## Crystals of four elements compared by maximum atomic spin moments

We use SIESTA 5.4.2 to calculate, with AM05, the maximum atomic spin moments of 6 crystals of four elements. The table collects the results. The mean atomic mass does not come from the calculations. It follows from the formula.

```
crystal,structure,mean atomic mass (u),max. spin moment of an atom (μB)
LiCuPt2O6,R32,55.7,0.000
NaTiBrN,R3m,41.2,0.834
Ti2NbVS8,Pmmm,41.3,0.001
V2HgP4O14,P-1,31.0,1.474
Li3Ni2SbO6,C2/m,29.7,1.516
Hf2TiNbO8,C2/m,52.1,0.117
```

The maximum atomic spin moment and the mean atomic mass mostly move in opposite directions in this table. The tendency fails for Hf2TiNbO8 against Ti2NbVS8: the maximum atomic spin moment of Hf2TiNbO8 is larger (0.117 μB versus 0.001 μB), and still its mean atomic mass is higher (52.1 u versus 41.3 u). The mean maximum atomic spin moment comes to 0.317 μB for the 3 crystals that contain titanium, against 0.997 μB for the rest.